Below, the density of states near the Fermi level and work function are listed for 7 films with (010) faces. These values were obtained from calculations with PBEsol in SIESTA 5.4.2. Structural relaxation had been carried out beforehand with LDA.

| crystal | crystal structure | film | DOS within 0.2 eV of the Fermi level (states/eV per atom) | work function (eV) |
|---|---|---|---|---|
| PdPTe(010) | Cm | 5.4 Å | 0.60 | 4.7 |
| CaHfPt2(010) | Amm2 | 5.1 Å | 0.57 | 3.3 |
| TaVF(010) | Cm | 4.6 Å | 0.50 | 3.3 |
| ZrTiSi4(010) | Pmmn | 5.4 Å | 0.48 | 4.3 |
| ZrAs2(010) | Pnma | 3.6 Å | 0.39 | 4.3 |
| InSb(010) | Pmmn | 8.8 Å | 0.39 | 4.4 |
| LiMg2Sn(010) | Cm | 6.7 Å | 0.31 | 3.8 |

When the crystals are compared by work function and by density of states near the Fermi level, no clear connection between the two is found. The density of states near the Fermi level is highest for PdPTe(010) (0.60 states/eV per atom) and lowest for LiMg2Sn(010) (0.31 states/eV per atom).